# Electron affinity and ionisation energy of sheets that contain lead

We calculated the electron affinity and ionisation energy of 7 sheets that contain lead with PBE+D3(BJ), using VASP 6.6.1, and the results are collected in the table.

| crystal | form | electron affinity (eV) | ionisation energy (eV) |
|---|---|---|---|
| TiPbBr6 | single layer | 5.26 | 6.757 |
| TiPbI3Cl3 | single layer | 5.11 | 6.316 |
| PbI2 | turned 180°, I over a deeper I | 3.80 | 6.250 |
| MnPbI2Cl2 | single layer | 4.06 | 5.989 |
| SnPb3I8 | 2 layers | 3.80 | 5.959 |
| SnPbI4 | 2 layers | 3.77 | 5.883 |
| SnPbO2 | 4 layers | 3.92 | 4.711 |

As a rule, though not a strict one, the crystals with a larger electron affinity are also those with a higher ionisation energy. SnPbO2 does not fit this tendency: its electron affinity is larger than that of PbI2 (3.92 eV against 3.80 eV), yet its ionisation energy is lower (4.711 eV against 6.250 eV). Grouping by whether they contain tin, we find a mean ionisation energy of 5.518 eV for the 3 that do and 6.328 eV for those that do not.